For 9 crystals that contain indium, the table gives band gaps as calculated with r2SCAN in GPAW. The crystal structures were relaxed beforehand with another method, r2SCAN+D3(BJ). Mean atomic masses are taken from the formula and are not results of the calculations.

```
crystal	structure	mean atomic mass (u)	band gap (eV)
InBN2	Pmm2	38	0.170
InCuCl4	C2/m	53	0.890
ZnIn2S4	P6_3mc	60	0.546
Ga3In5Se8	P3m1	88	0.796
TaInSe4	P-6m2	102	0.000
In4Te2SeS	Cm	103	0.561
In2TeSe	P-6m2	109	0.399
In2TeSe	P-3m1	109	0.623
InTe	P6_3/mmc	121	0.703
```

InCuCl4 shows the largest band gap here (0.890 eV), TaInSe4 the smallest (0.000 eV). The mean atomic mass does not follow the band gap in any clear way across these crystals.